**Computed formation energy, volume per atom and band gap for crystals that contain lead**

The following table gives the formation energy, volume per atom and band gap for 9 crystals that contain lead. Every entry is the result of a rev-vdW-DF2 calculation performed with VASP.

```
crystal	structure	formation energy (eV/atom)	volume per atom (Å³)	band gap (eV)
Si7PbC4	P3m1	0.14	14.27	0.0
VInPb2O6	Pmm2	-1.84	14.71	1.3
NbPb2SbO6	Pmm2	-1.81	16.28	0.6
SiPb7C8	P3m1	1.39	17.50	0.0
Al2CuPbS5	P3m1	-0.76	18.69	0.0
Pb3SeO6	Cmcm	-1.10	19.37	1.8
Pb4Bi2Te2S5	R-3m	-0.53	28.49	0.4
Pb2TeSe	Pmn2_1	-0.46	32.16	0.5
GePbBi2	R3m	0.25	34.38	0.0
```

There is a tendency, though not a strict one, for the band gap to decrease as the formation energy increases. Consider Pb2TeSe and Al2CuPbS5. The formation energy is -0.46 eV/atom for Pb2TeSe and -0.76 eV/atom for Al2CuPbS5, so Pb2TeSe has the higher formation energy. Its band gap, however, is larger: 0.5 eV, as against 0.0 eV. The mean formation energy is -1.58 eV/atom for the 3 crystals that contain oxygen and 0.00 eV/atom for all the others.